For 10 crystals of space group Im-3m, the formation energy, lattice parameter a and transverse speed of sound were calculated with PBE, using the unnamed code, and are given below.

| crystal | formation energy (eV/atom) | a (Å) | transverse speed of sound (km/s) |
|---|---|---|---|
| La4Mg3Zn | −0.147 | 7.83 | 2.1 |
| Li4Mg3Bi | −0.204 | 6.89 | 2.5 |
| La4MgZn3 | −0.244 | 7.62 | 2.0 |
| Ta4Co7Ge6 | −0.278 | 7.73 | 2.8 |
| Li4MgHg3 | −0.314 | 6.66 | 1.5 |
| AlGa3Co4 | −0.340 | 5.75 | 3.0 |
| AlRu4Ge3 | −0.354 | 6.04 | 2.8 |
| Al3GaCo4 | −0.511 | 5.72 | 3.8 |
| Al3Ru4Ge | −0.574 | 6.01 | 3.5 |
| W3MoO12 | −2.061 | 7.65 | 4.4 |

Where the transverse speed of sound was higher, the formation energy was usually lower. Li4Mg3Bi and Li4MgHg3 went against this. With a transverse speed of sound of 2.5 km/s, Li4Mg3Bi exceeded Li4MgHg3, at 1.5 km/s, yet the formation energy of Li4Mg3Bi was −0.204 eV/atom and thus higher than the −0.314 eV/atom of Li4MgHg3.